This table reports calculated mean nearest-neighbour distance, minimum optical phonon frequency and density for 6 crystals that contain indium. The calculations used optB88-vdW in CP2K. Unlike the other quantities, the mean atomic mass is obtained from the formula rather than from the calculations.

| crystal | structure | mean nearest-neighbour distance (Å) | mean atomic mass (u) | min. optical phonon at Γ (cm⁻¹) | density (g/cm³) |
|---|---|---|---|---|---|
| La3InN | Pm-3m | 2.7979 | 109 | 79.7 | 6.6 |
| GaIn2Sb2As | P3m1 | 2.7126 | 103 | 31.1 | 5.3 |
| ZnInAsSe | R3m | 2.5401 | 84 | 56.1 | 5.1 |
| GaIn2P3 | Imm2 | 2.4609 | 65 | 57.8 | 4.4 |
| InCuO2 | R-3m | 1.9503 | 53 | 120.1 | 6.1 |
| Li2GaInS4 | I-4 | 2.3701 | 41 | 100.9 | 3.1 |

Across the table, minimum optical phonon frequency and mean nearest-neighbour distance tend to run in opposite directions: crystals with a higher minimum optical phonon frequency mostly have a smaller mean nearest-neighbour distance. La3InN and ZnInAsSe run counter to this trend. The minimum optical phonon frequency is 79.7 cm⁻¹ for La3InN and 56.1 cm⁻¹ for ZnInAsSe, whereas the mean nearest-neighbour distance is 2.7979 Å and 2.5401 Å, so that the mean nearest-neighbour distance of La3InN is larger despite its higher minimum optical phonon frequency. The lowest minimum optical phonon frequency in the table is that of GaIn2Sb2As (31.1 cm⁻¹), and the highest minimum optical phonon frequency is that of InCuO2 (120.1 cm⁻¹).